## A look at point defects in crystals that contain oxygen through their outward shift of the neighbours, maximum shift of a host atom and defect formation energy

Using Quantum ESPRESSO 7.5 and the PBE method, we computed the outward shift of the neighbours, maximum shift of a host atom and defect formation energy for 7 point defects in crystals that contain oxygen, and the table gathers them in one place.

```
crystal,crystal structure,defect,mean outward shift of neighbours (Å),max. shift of a host atom (Å),defect formation energy (eV)
Li2TaNbO6,R3,"Li vacancy (site 2 of 2), cell of 39 atoms",0.106,0.1,4.98
SrCaCu2O4,P4/mmm,"Cu vacancy, cell of 31 atoms",0.133,0.1,1.20
LaScSi2O7,C2,"O vacancy (site 2 of 4), cell of 32 atoms",-0.240,0.3,5.74
LiNbO3,R3c,"Nb vacancy, cell of 39 atoms",0.488,0.6,16.67
Al2GaInO6,R3,"In-on-Al antisite (site 2 of 2), cell of 40 atoms",0.166,0.2,4.19
GeO2,I4_1/amd,"O vacancy, cell of 29 atoms",0.056,0.2,1.70
MgZnCdO3,P-3m1,"O vacancy (next to 6 Mg), cell of 47 atoms",0.100,0.1,5.65
```

The largest outward shift of the neighbours belongs to the Nb vacancy in LiNbO3 (0.488 Å), while the O vacancy in LaScSi2O7 has the smallest (−0.240 Å). Knowing the maximum shift of a host atom of a crystal here tells us little about its outward shift of the neighbours.

All defects are treated as neutral, with energies given for atoms exchanged with the pure elements.